### Computed volume per atom, density and band gap for crystals that contain oxygen

The table lists the volume per atom, density and band gap of 12 crystals that contain oxygen, as calculated with AM05 in SIESTA. The mean atomic mass is derived from the chemical formula rather than from the calculations. Measured band gaps are usually larger than those calculated with AM05. It is not shown by these calculations whether all of the crystals can be made. Some are known only on paper.

| crystal | volume per atom (Å³) | density (g/cm³) | mean atomic mass (u) | band gap (eV) |
|---|---|---|---|---|
| Li2TaNbO6 (R3) | 10.661 | 5.977 | 38.4 | 3.4 |
| ZnAl4CdO8 (F-43m) | 10.134 | 4.842 | 29.6 | 3.2 |
| ScInO3 (R-3) | 13.318 | 5.181 | 41.6 | 2.8 |
| Sr2ZrTiO6 (I4/m) | 12.846 | 5.304 | 41.0 | 2.6 |
| Zn2GeO4 (I-42m) | 13.194 | 4.807 | 38.2 | 2.1 |
| Zn4SO3 (Pm-3m) | 11.279 | 6.286 | 42.7 | 1.1 |
| CaZn3O4 (Pm-3m) | 10.721 | 5.812 | 37.5 | 0.9 |
| SrGaNO2 (P4/mmm) | 12.374 | 5.458 | 40.7 | 0.0 |
| LaTiSeO2 (P4/mmm) | 15.979 | 6.188 | 59.5 | 0.0 |
| NaO (CsCl type) | 11.489 | 2.818 | 19.5 | 0.0 |
| Ba6GeSnO2 (Fm-3m) | 31.391 | 5.540 | 104.7 | 0.0 |
| LiVO2 (R-3m) | 8.270 | 4.512 | 22.5 | 0.0 |

Of the listed crystals, Ba6GeSnO2 has the largest volume per atom, at 31.391 Å³, and LiVO2 the smallest, at 8.270 Å³. In general, the volume per atom is larger where the mean atomic mass is higher. One exception is given by Zn4SO3 and Zn2GeO4, with values of mean atomic mass of 42.7 u and 38.2 u and values of volume per atom of 11.279 Å³ and 13.194 Å³. Here the crystal with the higher mean atomic mass, Zn4SO3, has the smaller volume per atom.